## Crystals that contain strontium: elastic constant C11, volume per atom and elastic constant C13

This table gives calculated elastic constant C11, volume per atom and elastic constant C13 for 11 crystals that contain strontium. All values come from SevenNet-0 calculations that we run in SevenNet 0.13.0. Whether all of these crystals can be made is a question these calculations do not answer, and some of them exist only on paper.

```
crystal               C11 (GPa)  volume per atom (Å³)  C13 (GPa)
Cs2Sr2BrCl5 (I4/mmm)       34.2                 38.51       8.42
SrHf2PbO6 (P4/mmm)        323.8                 14.27      88.97
SrPt6B2 (P6/mmm)          206.2                 17.29     105.52
BaSrPb2O6 (P4/mmm)        211.4                 16.16      44.52
SrEuNF (R3m)              112.2                 18.47      35.41
Sr2Ir3O8 (R-3m)           190.4                 14.42      75.39
Sr2ZrTiS6 (P-3m1)          67.6                 24.32      19.06
Sr3EuSi8 (R32)             73.0                 23.13      47.94
Sr3YSi8 (R32)              75.5                 22.61      53.79
SrSnSO2 (P4/mmm)          218.6                 17.35      38.92
Sr3ZrOsO7 (I4mm)          214.2                 14.68      90.95
```

Of all the crystals here, SrPt6B2 shows the highest elastic constant C13, at 105.52 GPa, while Cs2Sr2BrCl5 shows the lowest elastic constant C13, at 8.42 GPa. As a rule, the table shows a smaller volume per atom for crystals whose elastic constant C13 is higher. Compared with Sr2Ir3O8, SrPt6B2 goes against the trend. It has a higher elastic constant C13, 105.52 GPa instead of 75.39 GPa, and still its volume per atom of 17.29 Å³ is larger than the 14.42 Å³ of Sr2Ir3O8.